**Band gaps of selected crystals of space group Fm-3m**

For 7 crystals of space group Fm-3m I calculated band gaps with G0W0@PBE. The runs were done in VASP 6.6.1, and the results are in the table. The input structures are PBE-relaxed. Unlike the other columns, mean atomic mass follows from the formula and was not calculated.

| crystal | band gap (eV) | mean atomic mass (u) |
|---|---|---|
| WMoO6 | 0.53 | 47.0 |
| Li3Bi | 0.83 | 57.4 |
| Sr2HfPbO6 | 3.33 | 65.7 |
| Rb2SnCl6 | 5.12 | 55.8 |
| Sr2HfSnO6 | 5.32 | 56.8 |
| Sr2TaAlO6 | 5.35 | 47.9 |
| Sr2HfGeO6 | 5.94 | 52.2 |

Band gap ranges from 0.53 eV for WMoO6 to 5.94 eV for Sr2HfGeO6. Sorted by mean atomic mass, the band gap values are scattered without a clear pattern. Li3Bi and Sr2HfSnO6 have nearly the same mean atomic mass (57.4 u and 56.8 u) but clearly different band gap (0.83 eV and 5.32 eV).